Calculated change in volume per atom and distance to the site's neighbours of point defects in crystals that contain silicon

The table below lists the change in volume per atom and distance to the site's neighbours of 13 point defects in crystals that contain silicon, calculated with r2SCAN+rVV10 in the unnamed code.

| crystal | crystal structure | defect | change in volume (%) | mean distance to neighbours (Å) |
|---|---|---|---|---|
| Si2N2O | Cmc2_1 | 25% Ru | 6.6 | 1.92 |
| WSi2 | P6_222 | Sn-doped, cell of 27 atoms | 2.6 | 2.70 |
| In2Si2O7 | C2/m | Hf-doped, cell of 33 atoms | 1.2 | 2.09 |
| MnCo2Si | Heusler | As-doped, cell of 32 atoms | 0.9 | 2.43 |
| MnSi2 | I4/mcm | As-doped, cell of 24 atoms | 0.9 | 2.45 |
| Si | diamond | Br-doped, cell of 54 atoms | 0.8 | 2.69 |
| Si2GeSnC2 | P3m1 | B-doped, cell of 36 atoms | 0.7 | 2.08 |
| AlCo2Si2 | P-3m1 | Ge-doped, cell of 45 atoms | 0.5 | 2.58 |
| NiRuSi2 | P2_1 | 25% Ir | 0.3 | 2.64 |
| Si5Ge7Sn2 | R3m | Ga-doped, cell of 42 atoms | 0.1 | 2.44 |
| Pd2Si | P-62m | Li-doped, cell of 27 atoms | -0.5 | 2.51 |
| Y2Si2O7 | C2/m | B-doped, cell of 33 atoms | -1.7 | 1.49 |
| Mo5SiB2 | I4/mcm | 10% Cr | -2.2 | 2.34 |

The distance to the site's neighbours and the change in volume per atom do not appear to be related in any systematic way here.